**Crystals that contain sulfur: calculated mean nearest-neighbour distance and formation energy**

For 13 crystals that contain sulfur, the mean nearest-neighbour distance and formation energy given below were calculated with LDA using SIESTA. The mean atomic mass is not a result of the calculations. It follows from the formula.

| crystal | mean atomic mass (u) | mean nearest-neighbour distance (Å) | formation energy (eV/atom) |
|---|---|---|---|
| Pb3TeSeS (P3m1) | 143 | 3.0241 | -0.5698 |
| Ga3Pb2S2 (R-3m) | 98 | 2.8122 | -0.0641 |
| ZrReTe2S2 (P-6m2) | 99 | 2.6297 | -0.7079 |
| Sc2HgTe2S2 (R3m) | 87 | 2.6092 | -0.9585 |
| ScSbS3 (C2/m) | 53 | 2.5595 | -1.1737 |
| Cd3TeS2 (P3m1) | 88 | 2.5264 | -0.5348 |
| Mg2CdHg2S5 (I-4m2) | 72 | 2.4786 | -0.8620 |
| TaWSe2S2 (C2/m) | 98 | 2.4638 | -0.7915 |
| NbW3Se5S3 (Pm) | 95 | 2.4529 | -0.8089 |
| ReSeS (R3m) | 99 | 2.4307 | -0.2765 |
| WMoS4 (Pm) | 68 | 2.3965 | -0.9414 |
| GaAuS2 (P-6m2) | 83 | 2.3468 | -0.1653 |
| Ti2NbVS8 (Pmmm) | 41 | 2.3342 | -1.2679 |

The mean atomic mass and the formation energy tend to rise together: a higher mean atomic mass usually means a higher formation energy. For TaWSe2S2 and GaAuS2, the mean atomic mass is 98 u and 83 u, and the formation energy is -0.7915 eV/atom and -0.1653 eV/atom. Here the crystal with the higher mean atomic mass has the lower formation energy, against the tendency.